Here are mean nearest-neighbour distance and band gap for 6 sheets that contain sulfur. Every value was calculated with r2SCAN+D3(BJ), using VASP.

\begin{tabular}{lrrr}
\hline
crystal & form & mean nearest-neighbour distance (Å) & band gap (eV) \\
\hline
TaS2 & 4 layers & 2.4656 & 0.0 \\
NbWTe2S2 & single layer & 2.5250 & 0.0 \\
TiSnSe3S & 2 layers & 2.5331 & 0.0 \\
TaSeS & 2 layers & 2.5098 & 0.0 \\
ZrHfSe3S & 3 layers & 2.6075 & 0.8 \\
GaInSeS & parallel, Se over a hollow & 2.4908 & 1.7 \\
\hline
\end{tabular}

Of all entries, ZrHfSe3S shows the largest mean nearest-neighbour distance, 2.6075 Å, and TaS2 the smallest, 2.4656 Å. Comparing mean nearest-neighbour distance with band gap across the table, I don't see a clear pattern.